Summary: shear modulus, elastic constant C13 and mean nearest-neighbour distance of crystals of space group P-4m2

The table lists the shear modulus, elastic constant C13 and mean nearest-neighbour distance of 15 crystals of space group P-4m2, which I calculated with PET-MAD-S 1.6 in UPET.

```
crystal     shear modulus (GPa)  C13 (GPa)  mean nearest-neighbour distance (Å)
ScAlAs2                    11.6       53.1                               2.5209
La2CuPdSb4                 20.8       49.6                               2.9510
MgZnSe2                    22.6       44.5                               2.4932
CdZnS2                     22.8       58.9                               2.3974
AlIn5As6                   26.6       46.7                               2.5993
Al4Sb3As                   31.0       40.5                               2.6086
GeSn2C                     36.8       61.4                               2.3490
GaInP2                     39.4       54.6                               2.4245
TiSnC2                     59.8      120.2                               2.0939
Ge3C                       61.0       72.0                               2.1589
Ba2Hf2H3N3                 66.7       58.2                               2.2553
Zr2CuAuSi4                 76.3       85.3                               2.6164
TiVC2                      78.4      157.6                               1.9765
Si3C                       78.5       98.8                               2.0454
TaW7                      120.3      121.8                               2.6124
```

The shear modulus ranges from 11.6 GPa for ScAlAs2 to 120.3 GPa for TaW7. Crystals with a higher elastic constant C13 mostly have a higher shear modulus as well. This does not hold for ScAlAs2 and Al4Sb3As. With 53.1 GPa against 40.5 GPa, ScAlAs2 has the higher elastic constant C13, yet its shear modulus is lower: 11.6 GPa against 31.0 GPa. The 3 crystals that contain arsenic have a mean shear modulus of 23.1 GPa, the others one of 57.0 GPa. CdZnS2 and Ba2Hf2H3N3 are almost equal in elastic constant C13, at 58.9 GPa and 58.2 GPa. Their shear moduli, 22.8 GPa and 66.7 GPa, are clearly apart.